**Computed minimum direct gaps for crystals of four elements**

This entry records the minimum direct gaps of 8 crystals of four elements. The values came from r2SCAN+D4 calculations run in the unnamed plane-wave code. The calculations started from structures already relaxed with r2SCAN. The mean atomic mass was added from the formula and did not come from the calculations.

```json
[
  {"crystal": "Ga2In3As3P2 (R3m)", "minimum direct gap (eV)": 0.289, "mean atomic mass (u)": 77},
  {"crystal": "AlGaAu2S4 (I-4)", "minimum direct gap (eV)": 0.837, "mean atomic mass (u)": 77},
  {"crystal": "KBa4Sb3O (I4/mcm)", "minimum direct gap (eV)": 1.357, "mean atomic mass (u)": 108},
  {"crystal": "AlGaCu2S4 (I-4)", "minimum direct gap (eV)": 1.708, "mean atomic mass (u)": 44},
  {"crystal": "AlGa2In2P5 (Cm)", "minimum direct gap (eV)": 1.837, "mean atomic mass (u)": 55},
  {"crystal": "AlGaAg2S4 (I-4)", "minimum direct gap (eV)": 2.043, "mean atomic mass (u)": 55},
  {"crystal": "ZnAlGaSe4 (I-4)", "minimum direct gap (eV)": 2.545, "mean atomic mass (u)": 68},
  {"crystal": "Be4CdSe2S3 (R3m)", "minimum direct gap (eV)": 2.579, "mean atomic mass (u)": 40}
]
```

The largest minimum direct gap in the table was found for Be4CdSe2S3, at 2.579 eV. The smallest minimum direct gap was that of Ga2In3As3P2, at 0.289 eV. The table showed a tendency for the mean atomic mass to be lower in crystals whose minimum direct gap was larger. One case ran the other way: ZnAlGaSe4, with the larger minimum direct gap (2.545 eV against 1.708 eV for AlGaCu2S4), had a mean atomic mass of 68 u, higher than the 44 u of AlGaCu2S4. Series: AlGaCu2S4 1.708 eV, AlGaAg2S4 2.043 eV, AlGaAu2S4 0.837 eV. Down the group, the minimum direct gap neither rose nor fell all the way.